Band gap and net spin moment per atom of crystals that contain tellurium from calculation

We calculate the band gap and net spin moment per atom of 8 crystals that contain tellurium with SCAN, using VASP 6.6.1, and collect the results in the table below. A separate r2SCAN relaxation fixed the crystal structures before this step.

| crystal | structure | band gap (eV) | net moment per atom (μB) |
|---|---|---|---|
| LaCrTeO6 | P-31m | 0.0 | 0.26 |
| V4GaTe8 | F-43m | 0.0 | 0.54 |
| CrTe | NiAs type | 0.0 | 2.00 |
| VTeO4 | P2_1/c | 0.9 | 0.17 |
| Sr2CuTeO6 | I4/m | 1.0 | 0.10 |
| Ni3TeO6 | R3 | 1.6 | 0.20 |
| Cs2MnTe2 | Ibam | 1.8 | 1.00 |
| LaCrTeO6 | P-31c | 2.6 | 0.33 |

This set of crystals shows no clear link between net spin moment per atom and band gap.